Results for crystals of space group P-3m1 that contain silver: formation energy, volume per atom and entropy at 298 K

Using PBEsol in VASP, we computed the formation energy, volume per atom and entropy at 298 K of 9 crystals of space group P-3m1 that contain silver. The table summarizes these results.

```
crystal,formation energy (eV/atom),volume per atom (Å³),entropy at 298 K (J/(K·mol of atoms))
AlAg,-0.0419,16.311,35.5
Li2MgAg3,-0.2065,16.033,35.6
LiMg2Ag3,-0.2308,16.940,37.1
Sc3Ag2Ir,-0.5435,18.142,39.4
Y3AgIr2,-0.6724,20.303,42.5
Y3Ag2Ir,-0.5172,21.503,45.1
Y3InAg2,-0.4186,23.831,46.2
Y3In2Ag,-0.4776,24.904,47.0
InAg2Au,0.0148,18.200,47.7
```

Crystals with a higher entropy at 298 K tend to have a larger volume per atom. The trend is not strict. The trend does not hold for InAg2Au and Y3Ag2Ir. InAg2Au has an entropy at 298 K of 47.7 J/(K·mol of atoms), which is higher than the 45.1 J/(K·mol of atoms) of Y3Ag2Ir. Its volume per atom of 18.200 Å³ is still smaller than the 21.503 Å³ of Y3Ag2Ir. The entropy at 298 K reaches its maximum of 47.7 J/(K·mol of atoms) for InAg2Au. Its minimum, 35.5 J/(K·mol of atoms), belongs to AlAg.